Crystals that contain oxygen compared by net spin moments per atom

Using CP2K at the PBE level, we computed the net spin moments per atom of 17 crystals that contain oxygen. The table collects these results. The mean atomic mass in the table is not a result of the calculations. It follows from the formula alone.

| crystal | structure | mean atomic mass (u) | net moment per atom (μB) |
|---|---|---|---|
| MnCuO2 | P-1 | 37.6 | 0.000 |
| BaCaMn2O6 | Fm-3m | 38.3 | 0.603 |
| CuWO4 | P-1 | 51.9 | 0.167 |
| KYMn2O6 | P-6m2 | 33.4 | 0.598 |
| HfTi2TaO8 | P-4m2 | 48.6 | 0.079 |
| MnFeP2O6 | R3 | 26.9 | 0.100 |
| K2ZrNiO4 | F-43m | 36.5 | 0.261 |
| Ta2MnSnO8 | C2/m | 55.3 | 0.417 |
| ZnCuSn2O6 | R3 | 46.2 | 0.100 |
| FeAsO3 | R3m | 35.8 | 0.000 |
| Mn4S3O3 | R32 | 36.4 | 0.000 |
| K2NiO2 | I4/mmm | 33.8 | 0.400 |
| SrRuO3 | Imma | 47.3 | 0.386 |
| Li3NbFe3O8 | R-3m | 27.3 | 0.933 |
| HfVO4 | Cmmm | 48.9 | 0.167 |
| NbCrO4 | I-4m2 | 34.8 | 0.498 |
| HfTi2TaO8 | Pmmm | 48.6 | 0.055 |

The mean atomic mass does not follow the net spin moment per atom in any recognisable way in this set. These results do not establish that each crystal can be made. Some of the structures here exist only on paper.